Calculated band gap and mean nearest-neighbour distance of crystals that contain sodium

GPAW 26.7.0 calculations with PBEsol supplied the band gap and mean nearest-neighbour distance of the 10 crystals that contain sodium tabulated below.

| crystal | structure | band gap (eV) | mean nearest-neighbour distance (Å) |
|---|---|---|---|
| KNa5Sb2 | P3m1 | 0.389 | 3.1546 |
| NaInBrCl | P4mm | 2.028 | 3.0550 |
| K4NaCl5 | I4/m | 5.047 | 2.9510 |
| K3Na5S4 | P-43m | 2.350 | 2.9292 |
| Na6GeTe | Pmmm | 0.000 | 2.9175 |
| Cs2NaLaBr2Cl4 | P4/mmm | 3.129 | 2.9158 |
| NaAlGa | P4/nmm | 0.000 | 2.8175 |
| NaMo3Se3 | P6_3/m | 0.000 | 2.6843 |
| NaLi3Cl4 | Pm-3m | 5.821 | 2.6166 |
| NaAl2AgSe4 | I-4 | 1.628 | 2.4762 |

Sorting the table by band gap does not bring the mean nearest-neighbour distances into any clear order. In this set the mean nearest-neighbour distance is largest for KNa5Sb2 (3.1546 Å) and smallest for NaAl2AgSe4 (2.4762 Å).